The table below lists the volume per atom and maximum atomic spin moment of 11 crystals of space group P6_3/mmc that contain oxygen, calculated with PBE+U in VASP.

| crystal | volume per atom (Å³) | max. spin moment of an atom (μB) |
|---|---|---|
| BaSr3V2O9 | 15.9 | 0.00 |
| Rb2CrSn3O9 | 15.5 | 2.08 |
| Ba3CrIr2O9 | 13.8 | 2.79 |
| MnHgO2 | 14.5 | 3.64 |
| Ba3FeRu2O9 | 13.6 | 4.22 |
| Ba3Fe2MoO9 | 13.8 | 4.23 |
| Sr3Fe2WO9 | 13.1 | 4.26 |
| Mg4InFeO7 | 12.3 | 4.32 |
| Mg4AlFeO7 | 11.3 | 4.33 |
| Mg4GaFeO7 | 11.7 | 4.33 |
| Mn2GaBiO5 | 14.2 | 4.60 |

The volume per atom and the maximum atomic spin moment tend to move in opposite directions: a larger volume per atom usually comes with a smaller maximum atomic spin moment. Mn2GaBiO5 goes against this trend. Its volume per atom is larger than that of Sr3Fe2WO9, 14.2 Å³ against 13.1 Å³. Yet its maximum atomic spin moment is larger, 4.60 μB against 4.26 μB. Mn2GaBiO5 shows the largest maximum atomic spin moment in the table (4.60 μB), while the smallest belongs to BaSr3V2O9 (0.00 μB).